Mean nearest-neighbour distance and minimum direct gap of crystals that contain tungsten

Listed here are 8 crystals that contain tungsten together with their mean nearest-neighbour distance and minimum direct gap, which were obtained from r2SCAN+rVV10 calculations in VASP.

| crystal | mean nearest-neighbour distance (Å) | minimum direct gap (eV) |
|---|---|---|
| WS2 (R3m) | 2.4049 | 1.99 |
| WO3 (P6/mmm) | 1.9036 | 1.74 |
| WSe2 (R3m) | 2.5295 | 1.69 |
| WMo3S8 (P-6m2) | 2.4037 | 1.62 |
| W2TeS3 (Pmc2_1) | 2.4543 | 1.46 |
| WTeSe (P6_3mc) | 2.6052 | 1.38 |
| W2Se3S (P3m1) | 2.4940 | 1.33 |
| W2Te3S (Cm) | 2.5637 | 1.12 |

- In most cases, a larger mean nearest-neighbour distance goes together with a smaller minimum direct gap.
- This does not hold for WSe2 compared with W2TeS3. With a larger mean nearest-neighbour distance, 2.5295 Å versus 2.4543 Å, WSe2 nonetheless has a larger minimum direct gap, 1.69 eV versus 1.46 eV.
- Across the table, the minimum direct gap ranges from 1.12 eV for W2Te3S to 1.99 eV for WS2.